Point defects in crystals that contain iron compared by density of states near the Fermi level, distance to the site's neighbours, change in volume per atom and maximum atomic spin moment

Calculated values of density of states near the Fermi level, distance to the site's neighbours, change in volume per atom and maximum atomic spin moment for 7 point defects in crystals that contain iron are collected in the table. The calculations used PBE in VASP.

| crystal | crystal structure | defect | DOS within 0.4 eV of the Fermi level (states/eV per atom) | mean distance to neighbours (Å) | change in volume (%) | max. spin moment of an atom (μB) |
|---|---|---|---|---|---|---|
| FeNiB2 | Amm2 | Co-doped, cell of 24 atoms | 0.5 | 2.113 | −0.471 | 1.078 |
| LuFe2 | cubic Laves | Mn-doped, cell of 24 atoms | 1.0 | 2.503 | −0.367 | 1.834 |
| Fe3Re | P6_3/mmc | 16.7% Ti | 1.2 | 2.559 | 0.530 | 0.338 |
| FeNiPt2 | P4/mmm | 25% Al | 1.0 | 2.697 | 0.839 | 2.970 |
| Fe2P | P-62m | Se-doped, cell of 27 atoms | 0.9 | 2.375 | 1.403 | 2.180 |
| Fe2Co3Ni3 | P-4m2 | 8.33% Pd | 0.9 | 2.562 | 1.430 | 2.791 |
| AlFe3 | Fm-3m | Cd-doped, cell of 32 atoms | 1.0 | 2.578 | 2.100 | 2.409 |

At the top of the range, FeNiPt2 with 25% Al reaches a distance to the site's neighbours of 2.697 Å. At the bottom stands Co-doped FeNiB2 with 2.113 Å. Crystals with a larger distance to the site's neighbours mostly have a larger maximum atomic spin moment as well, though not without exceptions. Fe3Re with 16.7% Ti runs against this: its distance to the site's neighbours is larger than that of Se-doped Fe2P (2.559 Å against 2.375 Å), yet its maximum atomic spin moment, 0.338 μB, is smaller than the 2.180 μB of Se-doped Fe2P. For Fe3Re with 16.7% Ti and Fe2Co3Ni3 with 8.33% Pd, similar values of distance to the site's neighbours, 2.559 Å and 2.562 Å, come with distinct values of maximum atomic spin moment, 0.338 μB and 2.791 μB.